Formation energy and density across a set of crystals that contain aluminium

I ran PBEsol calculations in VASP for 16 crystals that contain aluminium, and the table gives the resulting formation energy and density. The mean atomic mass did not need a calculation and simply followed from the chemical formula.

```
crystal              formation energy (eV/atom)  density (g/cm³)  mean atomic mass (u)
Al2InSb5N8 (I-4m2)                        0.291              6.0                  55.6
AlInBi2 (P3m1)                            0.103              6.7                 139.9
AlGaIn4Bi4P2 (C222)                       0.026              6.4                 121.2
AlGaIn2Te4 (I422)                        -0.110              6.2                 104.6
AlGa4Sb5 (Imm2)                          -0.116              5.3                  91.5
Al4B2As5P (Cm)                           -0.156              3.9                  44.6
AlGaIn3As5 (Cm)                          -0.256              5.2                  81.6
AlNiCu (Imm2)                            -0.359              7.0                  49.7
TiNbAl2 (Cmmm)                           -0.366              5.0                  48.7
AlRu (WC type)                           -0.451              7.7                  64.0
YAl6GaN8 (C2/m)                          -1.150              4.8                  27.0
Sc4AlGa2BN8 (P1)                         -1.187              4.5                  29.3
Sc2AlInN4 (Cm)                           -1.251              5.5                  36.0
Al5GaN6 (R3)                             -1.369              3.8                  24.1
NbAlSn2O6 (Amm2)                         -2.218              6.1                  45.3
Lu2AlBiO6 (I4/m)                         -2.467              9.0                  68.2
```

In terms of density, Lu2AlBiO6 was at the top with 9.0 g/cm³ and Al5GaN6 at the bottom with 3.8 g/cm³. There was a general tendency for a higher mean atomic mass to go with a higher density. This did not hold for AlGa4Sb5 compared with AlNiCu. With a higher mean atomic mass of 91.5 u against 49.7 u, AlGa4Sb5 still had a lower density, 5.3 g/cm³ against 7.0 g/cm³. Even with heavier atoms, AlGa4Sb5 ended up less dense than AlNiCu, because its volume per atom of 28.7 Å³ was larger than the 11.7 Å³ of AlNiCu. Density follows directly from mean atomic mass divided by volume per atom. Another exception was AlGaIn4Bi4P2. Its mean atomic mass of 121.2 u was higher than the 68.2 u of Lu2AlBiO6, but its density, 6.4 g/cm³, was lower than the 9.0 g/cm³ of Lu2AlBiO6. Lu2AlBiO6 had the lighter atoms, yet AlGaIn4Bi4P2 was less dense. The reason was the larger volume per atom of AlGaIn4Bi4P2, 31.4 Å³ compared with 12.5 Å³, since density is the mean atomic mass divided by the volume per atom. Similar mean atomic mass did not mean similar density here: Al4B2As5P and NbAlSn2O6 had 44.6 u and 45.3 u, but 3.9 g/cm³ and 6.1 g/cm³.